For 10 crystals of space group Pm-3m, the density and volume per atom were computed at the PBE level with VASP 6.6.1. The results are collected in the table. The mean atomic mass given in the table is derived from the formula, not from the calculations.

| crystal | density (g/cm³) | volume per atom (Å³) | mean atomic mass (u) |
|---|---|---|---|
| Pb3Bi2 | 7.8 | 44.38 | 207.9 |
| Pb4O | 6.6 | 42.81 | 169.0 |
| Zn3Bi2 | 6.8 | 30.16 | 122.8 |
| Cd2Se3 | 5.3 | 29.17 | 92.3 |
| Yb3BP3 | 6.4 | 23.24 | 89.0 |
| ZrPb3H | 10.3 | 23.07 | 142.8 |
| MgFe3O | 3.8 | 17.95 | 41.6 |
| Zn3AsN | 6.5 | 14.57 | 57.0 |
| Be3AgS4 | 3.8 | 14.27 | 32.9 |
| Ag3O4 | 7.2 | 12.80 | 55.4 |

Crystals with a higher density tend to have a higher mean atomic mass as well. This tendency is not followed by Ag3O4 and Cd2Se3. Although Ag3O4 has the higher density (7.2 g/cm³ against 5.3 g/cm³), its mean atomic mass is lower (55.4 u against 92.3 u). Density is given by the mean atomic mass divided by the volume per atom. For Cd2Se3, the heavier atoms are more than offset by a volume per atom of 29.17 Å³, against 12.80 Å³ for Ag3O4, so Cd2Se3 is less dense than Ag3O4. The mean atomic mass is 169.0 u for Pb4O and 57.0 u for Zn3AsN, a clear difference, even though the density is almost the same (6.6 g/cm³ and 6.5 g/cm³).

PBE usually gives volumes slightly above the measured values. The densities are accordingly slightly too low.